For 12 point defects in crystals that contain selenium, the defect formation energy, maximum shift of a host atom and outward shift of the neighbours were calculated with MACE-MPA-0, using MACE, and are summarised in the table.

| crystal | crystal structure | defect | defect formation energy (eV) | max. shift of a host atom (Å) | mean outward shift of neighbours (Å) |
|---|---|---|---|---|---|
| Zn5HgSe6 | Pm | Se vacancy (site 3 of 6), cell of 23 atoms | 3.7 | 1.4 | -0.21 |
| Mg2Zn4Te5Se | P3m1 | Te vacancy (site 4 of 5), cell of 35 atoms | 3.2 | 1.2 | -0.02 |
| InBiSe3 | – | In vacancy, sheet, cell of 34 atoms | 3.1 | 0.5 | -0.12 |
| Cd4HgTe4Se | Imm2 | Te vacancy (next to 4 Cd), cell of 29 atoms | 2.5 | 0.9 | -0.38 |
| SnPbSe2 | P4/mmm | Se-on-Pb antisite, cell of 32 atoms | 2.4 | 0.3 | -0.17 |
| SnPb3Se4 | Pmn2_1 | Pb-on-Se antisite (site 3 of 3), cell of 32 atoms | 2.3 | 0.3 | 0.05 |
| GeSb2Te3Se | – | Te vacancy (next to 3 Ge and 3 Sb), sheet, cell of 27 atoms | 1.3 | 0.6 | -0.19 |
| BiSbSe3 | – | Bi-on-Se antisite (next to 3 Bi), sheet, cell of 35 atoms | 1.1 | 0.1 | -0.05 |
| Bi2Te2Se | – | Bi-on-Te antisite, sheet, cell of 35 atoms | 0.8 | 0.1 | -0.05 |
| PdSe2 | Pa-3 | Pd vacancy, cell of 23 atoms | 0.7 | 0.1 | 0.04 |
| Ge2SnTe2Se | Cm | Ge-on-Sn antisite, cell of 24 atoms | 0.4 | 0.1 | -0.08 |
| La2Se2S | P-6m2 | S-on-Se antisite, cell of 35 atoms | -0.1 | 0.3 | -0.07 |

A larger maximum shift of a host atom mostly goes with a higher defect formation energy. The tendency does not hold for the S-on-Se antisite in La2Se2S compared with the Bi-on-Se antisite in BiSbSe3. With maximum shift of a host atom values of 0.3 Å and 0.1 Å, their defect formation energies are -0.1 eV and 1.1 eV, so the defect formation energy of the S-on-Se antisite in La2Se2S is lower. The highest defect formation energy in the table is found for the Se vacancy in Zn5HgSe6 (3.7 eV), the lowest for the S-on-Se antisite in La2Se2S (-0.1 eV). The defects considered are neutral, and the energies refer to atoms exchanged with the pure elements.